We calculated the mean nearest-neighbour distance, density and effective electron mass of 9 crystals that contain tin with PBE, using VASP 6.6.1, and collect the results in the table below.

```
crystal       structure  mean nearest-neighbour distance (Å)  density (g/cm³)  electron mass (mₑ)
GeSnTeS             R3m                                2.804            5.395                0.27
RbKLa2Sn4O12     I4/mmm                                2.215            6.350                0.19
SnTe2O6            Pa-3                                1.919            4.824                0.50
Zr5SnN8           F-43m                                2.142            5.927                0.50
SnPbTeS              Pm                                2.850            6.196                0.37
Al2Cd3SnO8           Cm                                2.002            5.928                0.21
SnO2             P6_322                                1.951            3.351                0.42
ZrSiSnO6             P2                                1.775            2.984                1.06
HfSiSnO6         P222_1                                1.769            3.807                0.75
```

For the majority of entries, a crystal whose density is higher than that of another has a smaller effective electron mass. Comparing SnTe2O6 and SnO2 shows a deviation from this behaviour, since SnTe2O6 combines a higher density (4.824 g/cm³ against 3.351 g/cm³) with an effective electron mass that is larger (0.50 mₑ against 0.42 mₑ). Values of the effective electron mass span the interval between 0.19 mₑ, found for RbKLa2Sn4O12, and 1.06 mₑ, found for ZrSiSnO6.